Crystals that contain zinc: calculated elastic constant C11, shear modulus, elastic constant C44 and minimum optical phonon frequency

Using CP2K 2026.2 at the PBE+D3 level, we have calculated the elastic constant C11, shear modulus, elastic constant C44 and minimum optical phonon frequency of 7 crystals that contain zinc. The results are collected in the table below.

```
crystal,structure,C11 (GPa),shear modulus (GPa),C44 (GPa),min. optical phonon at Γ (cm⁻¹)
CdZnS2,P3m1,94.04,22.6,19,85
ZnIn2S4,I-4,56.20,21.2,30,84
ZnSnBr6,R3,42.97,9.7,6,63
ZnCdSe2,P3m1,79.58,18.8,15,63
ZnCdTe2,P3m1,65.15,16.3,13,50
Sr2Zn4InTl,R-3m,54.28,14.3,14,47
ZnHg2Te3,I-4m2,66.54,14.4,20,15
```

- Of the crystals considered, CdZnS2 has the highest minimum optical phonon frequency, at 85 cm⁻¹, whereas ZnHg2Te3 has the lowest, at 15 cm⁻¹.
- A higher shear modulus is, for the most part, accompanied by a higher minimum optical phonon frequency.
- One exception is ZnHg2Te3 relative to ZnSnBr6. The shear modulus is 14.4 GPa for ZnHg2Te3 and 9.7 GPa for ZnSnBr6, but the minimum optical phonon frequency of ZnHg2Te3, 15 cm⁻¹, is lower than the 63 cm⁻¹ of ZnSnBr6.